Calculations with SevenNet-0 in SevenNet 0.13.0 give the change in volume per atom and distance to the site's neighbours listed below for 10 point defects in crystals that contain carbon.

```
crystal	crystal structure	defect	change in volume (%)	mean distance to neighbours (Å)
Si3GeSn2C4	R3m	As-doped, cell of 30 atoms	3.0	2.4768
SnGeSiC	R3m	B-doped, cell of 28 atoms	1.0	2.0271
MoSi2C3	P3m1	25% Sb	19.8	2.4180
Ti3Al2Mo3C4	P3m1	Fe-doped, cell of 48 atoms	-1.0	1.9948
TaNb2CN2	P3m1	Zr-doped, cell of 24 atoms	1.2	2.3074
Al2CS	R3m	P-doped, cell of 28 atoms	0.1	2.3559
TiTa3C4	C2/m	12.5% S	5.1	2.4381
Hf8CN4	R-3m	As-doped, cell of 26 atoms	4.5	2.4974
Si4SnC5	R3m	Ga-doped, cell of 30 atoms	1.2	2.0483
TiTaV2C4	P2/c	25% Cr	-0.6	2.1133
```

The distance to the site's neighbours broadly follows the change in volume per atom: where the change in volume per atom is larger, the distance to the site's neighbours is mostly larger too. The tendency does not hold for every pair. For Ga-doped Si4SnC5, the change in volume per atom is larger than for P-doped Al2CS (1.2 % and 0.1 %), but the distance to the site's neighbours is smaller (2.0483 Å and 2.3559 Å). A further exception is B-doped SnGeSiC. Its change in volume per atom of 1.0 % is larger than the −0.6 % of TiTaV2C4 with 25% Cr, yet its distance to the site's neighbours, 2.0271 Å, is smaller than that of TiTaV2C4 with 25% Cr (2.1133 Å).